Computed Fermi velocity and density of states near the Fermi level for crystals that contain gallium

For 12 crystals that contain gallium, the Fermi velocity and density of states near the Fermi level given in the table were obtained from PBE calculations performed with SIESTA 5.4.2. All calculations were carried out on structures that had been relaxed beforehand using PBEsol. The mean atomic mass requires no calculation, as it is fixed by the chemical formula.

```
crystal	structure	mean Fermi velocity (×10⁵ m/s)	DOS within 0.2 eV of the Fermi level (states/eV per atom)	mean atomic mass (u)
MnGaCo2	Heusler	2.1	0.551	61
GaCo	CsCl type	2.6	0.594	64
Ti2GaRh	Pmmm	2.9	1.002	67
Ti2AlGa	Pmmm	3.3	0.802	48
Zr2GaRh	Pmmm	3.7	0.885	89
AlGaRu2	P4/mmm	4.5	0.850	75
GaRu	CsCl type	4.9	0.870	85
AlGaCoPd	P4mm	5.5	0.439	66
Ta2AlGa	Pmmm	5.8	0.381	115
GaNi	CsCl type	7.0	0.428	64
Ga2RhRu	Heusler	7.8	0.280	86
GaCu	CsCl type	10.7	0.338	67
```

The Fermi velocity tends to decrease as the density of states near the Fermi level increases, so that crystals whose density of states near the Fermi level is higher mostly show a lower Fermi velocity. For Zr2GaRh and MnGaCo2 the tendency does not hold. With 0.885 states/eV per atom, the density of states near the Fermi level of Zr2GaRh is higher than the 0.551 states/eV per atom of MnGaCo2, yet its Fermi velocity, 3.7 ×10⁵ m/s, is higher than 2.1 ×10⁵ m/s. Among the crystals in the table, Ti2GaRh has the highest density of states near the Fermi level (1.002 states/eV per atom), whereas Ga2RhRu has the lowest (0.280 states/eV per atom).